Calculated elastic constant C12, band gap and elastic constant C13 are given for 9 crystals of two elements. The calculations were done with LDA in CP2K 2026.2.

\begin{tabular}{lrrrr}
\hline
crystal & structure & C12 (GPa) & band gap (eV) & C13 (GPa) \\
\hline
NiS & rock salt & 118.86 & 0.00 & 148 \\
ZrTe & WC type & 68.21 & 0.00 & 92 \\
Si5Pb & P3m1 & 52.97 & 0.00 & 39 \\
Sb2Se3 & R-3m & 29.18 & 0.00 & 31 \\
ZnTe & wurtzite & 40.64 & 1.41 & 30 \\
VSe2 & CdI2 type & 35.12 & 0.00 & 23 \\
Tl2Te5 & I4/m & 9.27 & 0.00 & 12 \\
InTe & P6\_3/mmc & 18.47 & 0.20 & 11 \\
BiI3 & P-31m & 9.25 & 1.97 & 6 \\
\hline
\end{tabular}

The elastic constant C13 ranges from 6 GPa for BiI3 to 148 GPa for NiS. Crystals with a higher elastic constant C12 mostly have a higher elastic constant C13 as well. This is a tendency, not a strict rule. One exception is ZnTe compared with Sb2Se3: ZnTe has the higher elastic constant C12 of the two (40.64 GPa against 29.18 GPa), yet its elastic constant C13 is lower (30 GPa against 31 GPa).